**Crystals that contain arsenic: minimum direct gaps**

For 13 crystals that contain arsenic, the minimum direct gaps below were calculated with r2SCAN+D3(BJ) in GPAW. Crystal structures come from a prior relaxation with r2SCAN. Mean atomic masses are taken from the formula and were not calculated.

\begin{tabular}{lrrr}
\hline
crystal & structure & minimum direct gap (eV) & mean atomic mass (u) \\
\hline
BaAs & P-6m2 & 1.069 & 106.1 \\
Sn2AsP & R3m & 1.441 & 85.8 \\
Al2InSb2As & Cm & 0.988 & 81.2 \\
AlIn2As3 & I-4m2 & 0.783 & 80.2 \\
GaAs & zinc blende & 1.013 & 72.3 \\
Al2SbAs & R3m & 0.911 & 62.7 \\
LiAsSe2 & Cc & 0.973 & 60.0 \\
Ga5As2P3 & C2 & 1.836 & 59.1 \\
Al2InAsP2 & I-4m2 & 2.129 & 50.9 \\
Al4As3P & Pmm2 & 1.773 & 45.5 \\
Al3As2P & I-4m2 & 2.191 & 43.6 \\
Al2GaAsP2 & I-4m2 & 2.067 & 43.4 \\
BAsO4 & I-4 & 5.953 & 25.0 \\
\hline
\end{tabular}

Mean atomic mass and minimum direct gap mostly move in opposite directions here. BaAs runs against this: its mean atomic mass is higher than that of Al2SbAs (106.1 u against 62.7 u), but its minimum direct gap is larger (1.069 eV against 0.911 eV). Likewise, Sn2AsP has a higher mean atomic mass than LiAsSe2 (85.8 u against 60.0 u), while its minimum direct gap is larger: 1.441 eV against 0.973 eV. BAsO4 has the largest minimum direct gap in the table (5.953 eV), and AlIn2As3 has the smallest (0.783 eV).